Point defects in crystals that contain tin: outward shift of the neighbours and maximum shift of a host atom

The table below lists the outward shift of the neighbours and maximum shift of a host atom of 9 point defects in crystals that contain tin, all calculated with SevenNet-0 in SevenNet 0.13.0.

| crystal | crystal structure | defect | mean outward shift of neighbours (Å) | max. shift of a host atom (Å) |
|---|---|---|---|---|
| InAg6Sn | Pmm2 | In-on-Ag antisite (site 1 of 4), cell of 32 atoms | 0.035 | 0.05 |
| Si4SnC5 | Imm2 | C vacancy (next to 3 Si), cell of 29 atoms | 0.189 | 0.34 |
| SnSiO4 | P-42_1m | Si vacancy, cell of 23 atoms | 0.181 | 0.64 |
| SiGe3Sn2 | P3m1 | Sn-on-Si antisite, cell of 24 atoms | 0.187 | 0.27 |
| SiGeSn2O8 | Pm | Sn-on-Ge antisite, cell of 48 atoms | 0.117 | 0.13 |
| K2SnO3 | Pnma | K vacancy, cell of 23 atoms | 0.132 | 0.27 |
| Si2Ge3SnN8 | Pm | Sn-on-Ge antisite (site 1 of 3), cell of 28 atoms | 0.142 | 0.18 |
| Si2GeSn3N8 | Pm | Sn-on-Si antisite (site 2 of 2), cell of 28 atoms | 0.238 | 0.32 |
| SiGe2SnO8 | Cmm2 | Sn-on-Ge antisite (site 2 of 2), cell of 24 atoms | 0.107 | 0.13 |

Where the maximum shift of a host atom is larger, the outward shift of the neighbours tends to be larger too. Compare the Si vacancy in SnSiO4 with the Sn-on-Si antisite in Si2GeSn3N8. The maximum shift of a host atom is larger for the Si vacancy in SnSiO4, 0.64 Å against 0.32 Å, and still the outward shift of the neighbours of the Si vacancy in SnSiO4 is smaller: 0.181 Å against 0.238 Å. Between the In-on-Ag antisite in InAg6Sn, at 0.035 Å, and the Sn-on-Si antisite in Si2GeSn3N8, at 0.238 Å, lie the outward shifts of the neighbours of all the other crystals.